Calculated linear thermal expansion coefficient at 300 K, heat capacity at 300 K and volume per atom for crystals of space group R-3c

Each row holds one of 18 crystals of space group R-3c, with its linear thermal expansion coefficient at 300 K, heat capacity at 300 K and volume per atom as calculated by PET-OMAD-S in UPET.

| crystal | linear thermal expansion at 300 K (×10⁻⁶/K) | isobaric heat capacity at 300 K (J/(K·mol of atoms)) | volume per atom (Å³) |
|---|---|---|---|
| LuBSe3 | 14.9 | 22.36 | 23.7 |
| In2S3 | 9.9 | 23.36 | 22.0 |
| Ga2Se3 | 13.5 | 24.42 | 21.3 |
| Al2Se3 | 10.5 | 23.26 | 20.4 |
| Al2S3 | 8.6 | 21.64 | 17.1 |
| InF3 | 32.8 | 21.87 | 15.3 |
| NaNO3 | 50.5 | 17.98 | 12.5 |
| GaF3 | 22.5 | 20.90 | 11.8 |
| LuBO3 | 10.5 | 17.67 | 11.6 |
| CdCO3 | 10.3 | 16.45 | 11.4 |
| AlF3 | 22.7 | 19.15 | 11.2 |
| InBO3 | 4.5 | 16.29 | 10.5 |
| ScBO3 | 6.0 | 16.14 | 9.9 |
| LiNO3 | 36.8 | 16.71 | 9.5 |
| MgCO3 | 9.5 | 15.26 | 9.3 |
| GaBO3 | 6.8 | 15.79 | 8.6 |
| Al2O3 | 5.9 | 16.29 | 8.6 |
| AlBO3 | 6.3 | 14.49 | 7.9 |

The table's largest volume per atom belongs to LuBSe3 (23.7 Å³), its smallest to AlBO3 (7.9 Å³). A larger volume per atom generally goes with a higher heat capacity at 300 K in this table.

LuBSe3 breaks the pattern relative to Ga2Se3. Its volume per atom is larger (23.7 Å³ against 21.3 Å³), while its heat capacity at 300 K is lower (22.36 J/(K·mol of atoms) against 24.42 J/(K·mol of atoms)). Averaged over the 3 crystals that contain selenium, the volume per atom comes to 21.8 Å³. The other crystals give a mean of 11.8 Å³. The volume per atom climbs at each step of the series AlBO3 7.9 Å³, GaBO3 8.6 Å³, InBO3 10.5 Å³, in which one element descends its group.